**Computed formation energy, density and volume per atom across crystals of space group C2/m**

Runs with r2SCAN in the unnamed plane-wave code give the formation energy, density and volume per atom of 15 crystals of space group C2/m shown below. The mean atomic mass is not a calculated result. It follows from the formula.

```
crystal	formation energy (eV/atom)	density (g/cm³)	volume per atom (Å³)	mean atomic mass (u)
SnPb3Se4	-0.61	7.578	28.931	132
Ge2Sn	0.04	5.474	26.692	88
TaW2Si6	-0.33	9.619	13.755	80
Ti3TaMn4	-0.09	8.502	13.289	68
NbCo4Mo	0.11	9.215	12.751	71
Sc5In2N7	-1.52	5.584	11.734	39
Mg4HfSnO8	-2.87	5.327	11.632	37
Nb3WO8	-2.55	7.055	11.583	49
ZrHfTiN3	-1.89	8.948	11.122	60
Hf3Ti4N7	-1.90	9.322	10.497	59
Sc4Al3N7	-1.78	4.204	10.123	26
Nb2VN3	-1.13	7.651	10.085	46
SiGeO4	-2.24	4.837	9.425	27
TaCo2N3	-0.22	10.525	8.962	57
Si3GeO8	-2.60	4.835	8.153	24
```

At the top in volume per atom stands SnPb3Se4 with 28.931 Å³, at the bottom Si3GeO8 with 8.153 Å³. A higher mean atomic mass mostly goes with a larger volume per atom. Exceptions exist, among them Hf3Ti4N7 and Sc5In2N7. The mean atomic mass of Hf3Ti4N7 is higher (59 u versus 39 u), while its volume per atom is smaller (10.497 Å³ versus 11.734 Å³).